Listed are 7 crystals of space group P2/m that contain antimony with their lattice parameter b and lattice parameter a, as calculated by PBE in GPAW 26.7.0.

\begin{tabular}{lrr}
\hline
crystal & b (Å) & a (Å) \\
\hline
CsK3Hg4Sb4 & 4.910 & 8.5079 \\
BaSrCd4Sb4 & 4.828 & 8.0133 \\
BaCaCd4Sb4 & 4.798 & 7.9144 \\
BaMgCd4Sb4 & 4.755 & 7.8759 \\
CuAu3Sb4 & 4.391 & 5.5378 \\
CuAu3Sn2Sb2 & 4.347 & 5.5339 \\
GeBiSbTe4 & 4.330 & 7.5100 \\
\hline
\end{tabular}

Crystals with a larger lattice parameter b tend to have a larger lattice parameter a as well, though not without exceptions. The tendency does not hold for CuAu3Sb4 compared with GeBiSbTe4. With lattice parameter b values of 4.391 Å and 4.330 Å, their lattice parameters a are 5.5378 Å and 7.5100 Å, so the lattice parameter a of CuAu3Sb4 is smaller.

Although the lattice parameter b is almost equal for CuAu3Sn2Sb2 and GeBiSbTe4 (4.347 Å against 4.330 Å), the lattice parameter a differs clearly, at 5.5339 Å and 7.5100 Å. Each step down the group raises the lattice parameter a, as the series BaMgCd4Sb4 7.8759 Å, BaCaCd4Sb4 7.9144 Å, BaSrCd4Sb4 8.0133 Å shows. The largest lattice parameter a in the table is found for CsK3Hg4Sb4 (8.5079 Å), the smallest for CuAu3Sn2Sb2 (5.5339 Å).